Calculated minimum direct gap and mean nearest-neighbour distance of crystals of space group C2/c

This page gathers minimum direct gap and mean nearest-neighbour distance for 8 crystals of space group C2/c. None of these numbers are measured. They come from r2SCAN+D3(BJ) calculations run in VASP 6.6.1. Unlike the other columns, the mean atomic mass is taken from the formula and not from the calculations.

| crystal | minimum direct gap (eV) | mean atomic mass (u) | mean nearest-neighbour distance (Å) |
|---|---|---|---|
| N | 7.9 | 14 | 1.11 |
| H4C4NO | 2.8 | 8 | 1.12 |
| FeC5O5 | 3.8 | 18 | 1.21 |
| CF4 | 10.6 | 18 | 1.33 |
| VO4 | 1.6 | 23 | 1.55 |
| FeO4 | 0.9 | 24 | 1.59 |
| RuO4 | 2.7 | 33 | 1.69 |
| VS4 | 1.1 | 36 | 2.09 |

On the whole, a higher mean atomic mass goes with a larger mean nearest-neighbour distance in this table. Expect some exceptions. Not every pair follows this. For N the mean atomic mass is 14 u and the mean nearest-neighbour distance is 1.11 Å. For H4C4NO they are 8 u and 1.12 Å. So the higher mean atomic mass here comes with the smaller mean nearest-neighbour distance. The mean nearest-neighbour distance ranges from 1.11 Å for N up to 2.09 Å for VS4.